Here are 6 crystals that contain scandium, each with its density, static permittivity and birefringence. The numbers come from calculations with r2SCAN, run in the unnamed code. These results say nothing about whether each crystal can be made. Some of them are purely theoretical.

| crystal | structure | density (g/cm³) | static relative permittivity | birefringence, extraordinary less ordinary index |
|---|---|---|---|---|
| ScNbO4 | I4_1/a | 5.113 | 33 | -0.130 |
| YScNb2O8 | I-4 | 5.324 | 26 | -0.090 |
| ScZnGaO4 | R3m | 5.141 | 14 | -0.030 |
| ScBO3 | R-3c | 3.439 | 13 | -0.083 |
| LuScB2O6 | R-3 | 5.276 | 12 | -0.084 |
| Sc2AlGaN4 | I-4 | 4.003 | 11 | -0.023 |

There is a clear tendency here. The birefringence is usually lower when the static permittivity is higher. ScZnGaO4 and LuScB2O6 go against this tendency. ScZnGaO4 has the higher static permittivity, 14 against 12. Yet its birefringence is higher, -0.030 against -0.084.